We calculated the distance to the site's neighbours, change in volume per atom and density of states near the Fermi level of 14 point defects in crystals that contain lead with r2SCAN in VASP and give the results in the table.

<table>
<tr><th>crystal</th><th>crystal structure</th><th>defect</th><th>mean distance to neighbours (Å)</th><th>change in volume (%)</th><th>DOS within 0.4 eV of the Fermi level (states/eV per atom)</th></tr>
<tr><td>TiNbPb2O6</td><td>Pmm2</td><td>8.33% N</td><td>2.05</td><td>3.245</td><td>0.144</td></tr>
<tr><td>Si5Ge6Pb</td><td>P3m1</td><td>6.67% Bi</td><td>2.75</td><td>2.737</td><td>0.144</td></tr>
<tr><td>Si3Pb3N8</td><td>C2</td><td>12.5% S</td><td>2.26</td><td>11.029</td><td>0.180</td></tr>
<tr><td>GeSnPb2</td><td>R3m</td><td>14.3% Sb</td><td>2.99</td><td>1.918</td><td>0.199</td></tr>
<tr><td>Na2CdPb</td><td>F-43m</td><td>Sn-doped, cell of 32 atoms</td><td>3.28</td><td>1.593</td><td>0.216</td></tr>
<tr><td>Ge8Pb3C</td><td>Pm</td><td>12.5% P</td><td>2.40</td><td>-2.607</td><td>0.315</td></tr>
<tr><td>ZrTaPb2O6</td><td>P4/mmm</td><td>8.33% N</td><td>1.92</td><td>0.718</td><td>0.350</td></tr>
<tr><td>Ba5Al5Pb</td><td>P-6m2</td><td>La-doped, cell of 33 atoms</td><td>3.40</td><td>-1.855</td><td>0.355</td></tr>
<tr><td>Mg4PbAs2P2</td><td>P4/mmm</td><td>Si-doped, cell of 36 atoms</td><td>3.15</td><td>-0.002</td><td>0.429</td></tr>
<tr><td>CaPbBi2</td><td>P4/mmm</td><td>25% Ag</td><td>3.43</td><td>-3.199</td><td>0.446</td></tr>
<tr><td>PdPb2</td><td>I4/mcm</td><td>Sn-doped, cell of 24 atoms</td><td>3.39</td><td>-0.512</td><td>0.451</td></tr>
<tr><td>YPb3</td><td>Cu3Au type</td><td>25% Ca</td><td>3.47</td><td>0.936</td><td>0.510</td></tr>
<tr><td>Zr5Pb3</td><td>P6_3/mcm</td><td>5% Hf</td><td>3.01</td><td>-0.198</td><td>0.642</td></tr>
<tr><td>Sc5Pb3</td><td>P6_3/mcm</td><td>Sb-doped, cell of 32 atoms</td><td>3.18</td><td>-0.470</td><td>0.703</td></tr>
</table>

The change in volume per atom ranges from -3.199 % for CaPbBi2 with 25% Ag up to 11.029 % for Si3Pb3N8 with 12.5% S. As a tendency, the crystals with the larger changes in volume per atom are those with the lower densities of states near the Fermi level, with some exceptions. Compare YPb3 with 25% Ca and Ge8Pb3C with 12.5% P: the change in volume per atom is 0.936 % for YPb3 with 25% Ca and -2.607 % for Ge8Pb3C with 12.5% P, while the density of states near the Fermi level is 0.510 states/eV per atom and 0.315 states/eV per atom. So here the larger change in volume per atom goes with the higher density of states near the Fermi level. The tendency also breaks for Sb-doped Sc5Pb3 and CaPbBi2 with 25% Ag. The change in volume per atom is larger for Sb-doped Sc5Pb3 (-0.470 %) than for CaPbBi2 with 25% Ag (-3.199 %), yet the density of states near the Fermi level is higher for Sb-doped Sc5Pb3 (0.703 states/eV per atom) than for CaPbBi2 with 25% Ag (0.446 states/eV per atom).